The effective electron mass and band gap given here for 10 crystals that contain aluminium are calculated values (AM05, VASP). Atomic positions and cell parameters were taken from earlier relaxations with PBEsol. Values of the mean atomic mass were obtained from the formula, not from the calculations.

```
crystal	electron mass (mₑ)	band gap (eV)	mean atomic mass (u)
AlGa4As3P2 (I-4m2)	0.082	1.26	59
AlGa2In3P6 (C2)	0.113	1.26	58
Al2GaIn2N5 (Imm2)	0.164	1.05	42
AlIn2BN4 (Cm)	0.171	0.69	40
ScAl2GaInN5 (Cm)	0.315	2.14	35
AlGa2BN4 (Cm)	0.330	2.85	29
Al2SnO5 (Cmcm)	0.388	3.34	32
YAlO3 (cubic perovskite)	0.449	2.82	33
AlInB2P4 (Amm2)	0.500	0.33	36
YAlO3 (R-3c)	1.064	5.06	33
```

The effective electron mass ranges from 0.082 mₑ for AlGa4As3P2 to 1.064 mₑ for YAlO3 (R-3c). Crystals with a higher mean atomic mass tend to have a smaller effective electron mass, although not without exception. One deviation concerns AlInB2P4 and AlGa2BN4: with 36 u against 29 u, AlInB2P4 has the higher mean atomic mass, yet its effective electron mass, 0.500 mₑ, is larger than the 0.330 mₑ of AlGa2BN4.